### Phosphorus-doped crystals: change in volume per atom, substitution energy, density of states near the Fermi level and distance to the site's neighbours

The table lists change in volume per atom, substitution energy, density of states near the Fermi level and distance to the site's neighbours for 8 phosphorus-doped crystals. All values were calculated with r2SCAN in the unnamed plane-wave code.

```
crystal,crystal structure,defect,change in volume (%),substitution energy (eV),DOS within 0.4 eV of the Fermi level (states/eV per atom),mean distance to neighbours (Å)
Si3Ge2C,Cm,"P-doped, cell of 36 atoms",3.2,-1.268,0.1,2.381
TiNbS4,Cmmm,"P-doped, cell of 24 atoms",1.4,1.360,0.3,2.431
GaTe,rock salt,"P-doped, cell of 32 atoms",-2.0,0.610,0.4,2.650
Cu2GeSe3,Imm2,"P-doped, cell of 30 atoms",-1.1,0.612,0.2,2.228
La6Bi3SbAs2,C2/m,"P-doped, cell of 36 atoms",-1.3,-0.657,0.1,3.152
La2C3,I-43d,"P-doped, cell of 40 atoms",2.5,-1.318,0.5,1.786
Ni2B,I4/mcm,"P-doped, cell of 24 atoms",3.2,-0.071,0.6,2.212
HfTa3C4,R-3m,"P-doped, +3% biaxial strain in the (111) plane, cell of 32 atoms",1.5,1.096,0.3,2.454
```

Similar distance to the site's neighbours does not mean similar change in volume per atom here. P-doped Cu2GeSe3 and P-doped Ni2B have 2.228 Å and 2.212 Å, but −1.1 % and 3.2 %. Distance to the site's neighbours and change in volume per atom tend to move in opposite directions. Where the distance to the site's neighbours is larger, the change in volume per atom is mostly smaller.

An example that breaks the trend is P-doped HfTa3C4, whose distance to the site's neighbours of 2.454 Å is larger than the 2.228 Å of P-doped Cu2GeSe3, but whose change in volume per atom of 1.5 % is larger than the −1.1 % of P-doped Cu2GeSe3. Split the table by whether the crystals contain carbon. The 3 that do have a mean change in volume per atom of 2.4 %. The others average 0.0 %.

Defects: neutral. Reference for exchanged atoms: the pure elements.